**Computed volume per atom and density of crystals that contain hafnium**

The table lists volume per atom and density for 9 crystals that contain hafnium, calculated at the PBE level with VASP 6.6.1. Values of mean atomic mass come from the chemical formula rather than from the calculations.

| crystal | volume per atom (Å³) | mean atomic mass (u) | density (g/cm³) |
|---|---|---|---|
| Hf6F (P-31m) | 20.1 | 155.71 | 12.9 |
| Hf4Ta (Pmmm) | 25.1 | 178.98 | 11.9 |
| HfCd2 (P4/nmm) | 22.3 | 134.44 | 10.0 |
| HfB2 (Ama2) | 11.9 | 66.70 | 9.3 |
| HfPd2N4 (spinel) | 12.0 | 63.91 | 8.9 |
| HfNb2CN2 (Cmmm) | 12.7 | 67.39 | 8.8 |
| HfCuSi3 (cubic perovskite) | 17.9 | 65.26 | 6.1 |
| Sc3Hf (I4/mmm) | 23.7 | 78.34 | 5.5 |
| HfGa2Te3 (I4/mmm) | 35.4 | 116.79 | 5.5 |

The mean atomic mass tends to follow the volume per atom: a larger volume per atom usually comes with a higher mean atomic mass. The tendency does not hold for Sc3Hf and Hf6F. With a larger volume per atom (23.7 Å³ against 20.1 Å³), Sc3Hf still has a lower mean atomic mass (78.34 u against 155.71 u). The volume per atom ranges from 11.9 Å³ for HfB2 to 35.4 Å³ for HfGa2Te3.